**The ionisation energy and minimum direct gap of films with (110) faces**

None of the values in this table are measured. The ionisation energy and minimum direct gap of these 8 films with (110) faces come from PBEsol calculations carried out in GPAW 26.7.0. Before these calculations, the structures had been relaxed with PBE, which is not the method used for the values here.

| crystal | crystal structure | film | ionisation energy (eV) | minimum direct gap (eV) |
|---|---|---|---|---|
| BN(110) | zinc blende | 7.7 Å | 6.623 | 2.983 |
| CsRbPtCl6(110) | F-43m | 3.7 Å | 6.454 | 2.204 |
| BP(110) | zinc blende | 20.9 Å | 5.487 | 1.350 |
| SiC(110) | zinc blende | 7.8 Å, H-capped | 5.093 | 2.076 |
| CaHF(110) | half-Heusler | 7.7 Å | 4.958 | 4.432 |
| PbS(110) | rock salt | 4.2 Å | 4.893 | 1.910 |
| AlSb(110) | zinc blende | 19.8 Å | 4.865 | 1.227 |
| Si(110) | diamond | 9.7 Å, H-capped | 4.683 | 0.965 |

You will see that ionisation energy and minimum direct gap tend to rise together: where the ionisation energy is higher, the minimum direct gap is mostly larger as well. A counterexample is CsRbPtCl6(110), which has a higher ionisation energy than CaHF(110) (6.454 eV against 4.958 eV) and still a minimum direct gap that is smaller (2.204 eV against 4.432 eV). The minimum direct gap runs from 0.965 eV for Si(110) up to 4.432 eV for CaHF(110). Take CaHF(110) and PbS(110). Their ionisation energies are close, 4.958 eV and 4.893 eV, while their minimum direct gaps are clearly apart, 4.432 eV and 1.910 eV.